**Defect formation energy, maximum shift of a host atom and maximum gap near the Fermi level for a set of point defects in crystals that contain magnesium**

Below are the defect formation energy, maximum shift of a host atom and maximum gap near the Fermi level for 6 point defects in crystals that contain magnesium, calculated with PBE as implemented in Quantum ESPRESSO 7.5.

```
crystal    crystal structure                                                                      defect  defect formation energy (eV)  max. shift of a host atom (Å)  max. gap near the Fermi level (eV)
Mg2ZnCdO4             P4/mmm                                         Mg-on-Cd antisite, cell of 32 atoms                          −4.4                            0.1                               0.403
Mg2BeSeS2               P3m1                                         Mg-on-Be antisite, cell of 24 atoms                          −1.4                            0.3                               2.588
MgHgS2                  P3m1                         S vacancy (next to 3 Hg and 1 Mg), cell of 35 atoms                           1.4                            1.3                               1.279
Mg4SiGeO8               P3m1                                            O interstitial, cell of 29 atoms                           1.9                            0.9                               3.083
MgZnO2                  R-3m  O interstitial, −1.6% biaxial strain in the (0001) plane, cell of 29 atoms                           2.4                            0.6                               2.640
MgF2                P4_2/mnm                                                 F vacancy, cell of 23 atoms                           6.8                            0.0                               4.752
```

The maximum gap near the Fermi level spans from 0.403 eV for the Mg-on-Cd antisite in Mg2ZnCdO4 up to 4.752 eV for the F vacancy in MgF2. Crystals with a larger maximum gap near the Fermi level tend to have a higher defect formation energy as well, though the trend is not strict. The trend breaks for the Mg-on-Be antisite in Mg2BeSeS2 relative to the S vacancy in MgHgS2, where a larger maximum gap near the Fermi level (2.588 eV rather than 1.279 eV) comes with a defect formation energy that is lower, namely −1.4 eV rather than 1.4 eV.

All defects here are neutral, with energies given for atoms exchanged with the pure elements.